## Effective hole mass and bulk modulus of crystals that contain cadmium from calculation

For 18 crystals that contain cadmium, the effective hole mass and bulk modulus listed here were calculated with PBEsol, using VASP.

\begin{tabular}{lrrr}
\hline
crystal & structure & hole mass (mₑ) & bulk modulus (GPa) \\
\hline
ZnCd2Hg2S5 & Imm2 & 0.2 & 64.0 \\
Cd2MoSiO7 & Cm & 3.3 & 97.2 \\
MgZnCdTe3 & P3m1 & 0.2 & 41.5 \\
CdPb3Te2Se2 & R3m & 0.3 & 52.2 \\
Cd3HgSeS3 & Pm & 0.1 & 58.5 \\
Zn3CdSeS3 & R3m & 0.3 & 70.4 \\
CdZnS2 & R3m & 0.3 & 68.1 \\
AlCdSbSe & R3m & 0.2 & 52.0 \\
CaCdC2O6 & R-3 & 1.9 & 90.9 \\
MgZn2CdO4 & Amm2 & 0.5 & 113.5 \\
CaCdSi2O6 & C2/c & 2.2 & 98.6 \\
CdPb3S4 & R-3m & 0.3 & 65.6 \\
MgZn3CdSe5 & Imm2 & 0.3 & 58.5 \\
MgCdS2 & R3m & 0.4 & 59.7 \\
CdP2 & I4\_122 & 0.7 & 55.1 \\
BeCd3SeS3 & R3m & 0.3 & 65.7 \\
Zn3CdTe3Se & Pmm2 & 0.2 & 50.9 \\
Zn3CdS4 & P-43m & 0.4 & 74.0 \\
\hline
\end{tabular}

At the top of the range in bulk modulus stands MgZn2CdO4 with 113.5 GPa, while MgZnCdTe3, with 41.5 GPa, sits at the bottom. Where the effective hole mass is larger, the bulk modulus is usually higher too. An exception appears with CdP2 and Zn3CdSeS3. Although CdP2 has the larger effective hole mass (0.7 mₑ against 0.3 mₑ), its bulk modulus of 55.1 GPa is lower than the 70.4 GPa of Zn3CdSeS3. For the 4 crystals that contain oxygen, the bulk modulus averages 100.0 GPa, whereas the other crystals average 59.7 GPa.